### Crystals of space group Cm, calculated volume per atom and density

Volume per atom and density were calculated for 16 crystals of space group Cm with SevenNet-l3i5 in SevenNet and are collected below. The mean atomic mass column comes from the formula, not from the calculations.

| crystal | volume per atom (Å³) | density (g/cm³) | mean atomic mass (u) |
|---|---|---|---|
| ScAlN2 | 12.223 | 3.39 | 24.99 |
| Al2GaN3 | 10.980 | 4.18 | 27.62 |
| Al4GaInN6 | 11.615 | 4.49 | 31.38 |
| YAlGa4N6 | 12.488 | 5.31 | 39.90 |
| Y3Sc2InN6 | 13.525 | 5.68 | 46.29 |
| TaV3B4 | 9.758 | 8.02 | 47.13 |
| AlGa4SbAsP3 | 22.925 | 4.31 | 59.55 |
| Ge7C | 20.588 | 5.25 | 65.05 |
| In8AsN7 | 17.422 | 6.50 | 68.22 |
| AlGa2In2As5 | 25.996 | 4.92 | 77.07 |
| Mg3Pb3Se2S4 | 23.674 | 5.73 | 81.72 |
| Si2GeSn5 | 29.914 | 5.01 | 90.29 |
| CoNiPt6Si8 | 14.570 | 10.78 | 94.55 |
| In3SbAsP | 30.635 | 5.17 | 95.35 |
| GePb2C | 25.940 | 7.99 | 124.76 |
| Si2GePb5 | 34.973 | 6.91 | 145.60 |

In most rows a higher mean atomic mass goes with a larger volume per atom. TaV3B4 vs ScAlN2: the mean atomic mass of TaV3B4 is higher (47.13 u vs 24.99 u), its volume per atom smaller (9.758 Å³ vs 12.223 Å³). Contrary to the trend. CoNiPt6Si8 against AlGa4SbAsP3 is a further case. The mean atomic mass of CoNiPt6Si8 is higher (94.55 u against 59.55 u), while its volume per atom, at 14.570 Å³, is smaller than the 22.925 Å³ found for AlGa4SbAsP3. Of all entries, Si2GePb5 has the largest volume per atom and TaV3B4 the smallest (34.973 Å³ and 9.758 Å³). Not all of these crystals are necessarily makeable. This type of calculation does not decide that, and some exist only on paper.